Table of elastic constant C13, elastic constant C33 and density for crystals of space group P4/mmm

The table below lists the elastic constant C13, elastic constant C33 and density of 16 crystals of space group P4/mmm, calculated with SevenNet-0 in SevenNet.

```
crystal	C13 (GPa)	C33 (GPa)	density (g/cm³)
GaNiPt6	209.4	256.5	18.0
NbMo3	208.8	289.1	9.6
Nb3Co12Mo	199.8	286.3	9.3
MnFePt6	195.9	273.2	17.8
ZnAlFe2Co4	160.1	209.0	7.8
Ta4CoRu	157.4	239.0	13.3
BeFeNi2	136.5	208.4	7.4
NiCu4Ag2Pt	133.4	195.6	11.0
YVRu2	131.2	232.8	8.6
CrGa2Fe	106.4	139.4	8.0
Mn6GaCdC2	94.5	212.2	7.5
Mn6GaPbC2	84.3	212.5	8.7
HfVB2	59.6	509.9	8.5
Y2CoSn8	58.3	74.7	7.3
SmY2ClO4	20.5	94.0	5.0
Cs2HgPbBr6	13.0	41.0	4.8
```

Of the crystals listed, GaNiPt6 has the highest density, at 18.0 g/cm³, and Cs2HgPbBr6 has the lowest, at 4.8 g/cm³. There is a general tendency for the elastic constant C13 to be higher when the density is higher. Compared with BeFeNi2, Mn6GaPbC2 has a higher density (8.7 g/cm³ versus 7.4 g/cm³) but a lower elastic constant C13 (84.3 GPa versus 136.5 GPa), contrary to the general pattern. The comparison of Ta4CoRu with Nb3Co12Mo also runs against the tendency. With a density of 13.3 g/cm³, compared with 9.3 g/cm³ for Nb3Co12Mo, Ta4CoRu has the higher density of the two, but its elastic constant C13 is lower: 157.4 GPa against 199.8 GPa. Separating the 3 crystals that contain platinum from the rest gives mean density values of 15.6 g/cm³ and 8.1 g/cm³ respectively.